### Data on band gap and volume per atom for crystals of space group P3m1

Calculations with PBE in VASP 6.6.1 gave the band gap and volume per atom shown here for 6 crystals of space group P3m1. The mean atomic mass is not a calculated result. It follows from the chemical formula.

| crystal | band gap (eV) | mean atomic mass (u) | volume per atom (Å³) |
|---|---|---|---|
| RbTlS | 1.5 | 107.3 | 36.4 |
| MgSnSb2 | 0.0 | 96.6 | 35.9 |
| Cd3TeSe2 | 0.1 | 103.8 | 31.9 |
| Cd4SeS3 | 0.7 | 78.1 | 27.2 |
| ZnGaSiH | 0.0 | 41.0 | 16.7 |
| Al3Si2N3 | 0.0 | 22.4 | 12.6 |

Crystals with a higher mean atomic mass tend to have a larger band gap. An exception is MgSnSb2: its mean atomic mass is higher than that of Cd4SeS3 (96.6 u against 78.1 u), but its band gap is smaller (0.0 eV against 0.7 eV).

Band gaps calculated with PBE are usually smaller than measured ones.